PBEsol calculations performed in GPAW 26.7.0 provide the band gaps of the 7 crystals of space group Cmmm that contain nitrogen collected here. The calculations were performed on structures relaxed beforehand with PBE. The mean atomic mass is not a result of the calculations but follows directly from the chemical formula.

```
crystal  band gap (eV)  mean atomic mass (u)
Ga4As3N          0.000                  64.7
YIn3N4           0.000                  61.2
Mn2Co2N          0.000                  48.3
Sc3InN4          0.695                  38.2
Sc3GaN4          0.429                  32.6
YAl3N4           1.641                  28.2
Sc3AlN4          0.196                  27.2
```

For Sc3AlN4 0.196 eV, Sc3GaN4 0.429 eV, Sc3InN4 0.695 eV, where only one element changes down a group, each step brings a rise in the band gap. Band gap and mean atomic mass are negatively correlated in this set: crystals whose band gap is larger mostly have a lower mean atomic mass. This does not apply to every pair. Sc3InN4 has a larger band gap than Sc3AlN4 (0.695 eV and 0.196 eV) and nevertheless a higher mean atomic mass (38.2 u and 27.2 u).

With PBEsol, calculated band gaps are usually smaller than the measured values.